Results for crystals that contain oxygen: effective electron mass and band gap

Listed are 12 crystals that contain oxygen with their effective electron mass and band gap, as calculated by TPSS in Quantum ESPRESSO 7.5. All calculations were performed on structures relaxed with PBEsol.

```
crystal                    electron mass (mₑ)  band gap (eV)
YScP2O8 (I-4m2)                         3.189            4.8
YScAl2O6 (P4/mmm)                       0.659            2.0
BaSrTi2O6 (Amm2)                        0.606            2.1
TiWO5 (Pmc2_1)                          1.014            0.9
LaYAl2O6 (P4/mmm)                       0.473            3.3
NaLaTi2O6 (P4/mmm)                      0.624            2.2
YPO4 (I4_1/amd)                         1.516            6.4
BaCa2Ti3O9 (Cmmm)                       0.573            2.1
CsAlO2 (Fd-3m)                          0.343            4.7
Ba2HfTiO6 (Pmm2)                        1.491            2.6
SrTiO3 (cubic perovskite)               0.565            2.1
Sr2HfTiO6 (Pmm2)                        1.435            2.6
```

The effective electron mass is largest for YScP2O8, with 3.189 mₑ, and smallest for CsAlO2, with 0.343 mₑ. The band gap and the effective electron mass do not appear to be related in any clear way here.

Some of the crystals considered exist only on paper. Calculations of this kind do not settle whether all of them can be made.